### Data brief: density, volume per atom and formation energy of crystals that contain tungsten

The table lists the density, volume per atom and formation energy of 13 crystals that contain tungsten, calculated with r2SCAN in GPAW 26.7.0. No calculation was needed for the mean atomic mass, which followed from the formula.

```json
[
  {"crystal": "TaNbW2 (Pmmm)", "density (g/cm³)": 15.8, "volume per atom (Å³)": 16.8, "mean atomic mass (u)": 160, "formation energy (eV/atom)": -0.048},
  {"crystal": "Ta2WMoCN (Pm)", "density (g/cm³)": 14.2, "volume per atom (Å³)": 13.0, "mean atomic mass (u)": 111, "formation energy (eV/atom)": -0.483},
  {"crystal": "TaRe2WP4 (Amm2)", "density (g/cm³)": 12.3, "volume per atom (Å³)": 14.5, "mean atomic mass (u)": 108, "formation energy (eV/atom)": -0.435},
  {"crystal": "TaNbWMoAs8 (Cm)", "density (g/cm³)": 9.1, "volume per atom (Å³)": 17.6, "mean atomic mass (u)": 96, "formation energy (eV/atom)": -0.381},
  {"crystal": "TaWMo2P4 (Amm2)", "density (g/cm³)": 9.5, "volume per atom (Å³)": 14.8, "mean atomic mass (u)": 85, "formation energy (eV/atom)": -0.709},
  {"crystal": "Ta3WS8 (Cmmm)", "density (g/cm³)": 6.9, "volume per atom (Å³)": 19.8, "mean atomic mass (u)": 82, "formation energy (eV/atom)": -0.932},
  {"crystal": "TaNbW2Si6Ge2 (Pc)", "density (g/cm³)": 9.2, "volume per atom (Å³)": 14.4, "mean atomic mass (u)": 80, "formation energy (eV/atom)": -0.273},
  {"crystal": "Cs2WCl6 (Fm-3m)", "density (g/cm³)": 4.1, "volume per atom (Å³)": 30.0, "mean atomic mass (u)": 74, "formation energy (eV/atom)": -1.617},
  {"crystal": "Cu12W (Im-3)", "density (g/cm³)": 9.6, "volume per atom (Å³)": 12.5, "mean atomic mass (u)": 73, "formation energy (eV/atom)": 0.301},
  {"crystal": "CsWN2F (P4/mmm)", "density (g/cm³)": 8.3, "volume per atom (Å³)": 14.6, "mean atomic mass (u)": 73, "formation energy (eV/atom)": -0.703},
  {"crystal": "VWSi3Ge (Cm)", "density (g/cm³)": 8.0, "volume per atom (Å³)": 13.5, "mean atomic mass (u)": 65, "formation energy (eV/atom)": -0.247},
  {"crystal": "V2WC3 (P-62c)", "density (g/cm³)": 9.2, "volume per atom (Å³)": 9.7, "mean atomic mass (u)": 54, "formation energy (eV/atom)": -0.173},
  {"crystal": "WB4 (Immm)", "density (g/cm³)": 8.9, "volume per atom (Å³)": 8.5, "mean atomic mass (u)": 45, "formation energy (eV/atom)": -0.124}
]
```

- Where the formation energy was higher, the volume per atom was usually smaller.
- TaNbW2 and Ta2WMoCN went against this tendency. TaNbW2 had the higher formation energy (−0.048 eV/atom against −0.483 eV/atom), yet its volume per atom (16.8 Å³) was larger than that of Ta2WMoCN (13.0 Å³).
- TaNbWMoAs8 and CsWN2F did not follow the tendency either. Although TaNbWMoAs8 had the higher formation energy, −0.381 eV/atom to −0.703 eV/atom, its volume per atom of 17.6 Å³ was larger than the 14.6 Å³ found for CsWN2F.
- The volume per atom was largest for Cs2WCl6, with 30.0 Å³, and smallest for WB4, with 8.5 Å³.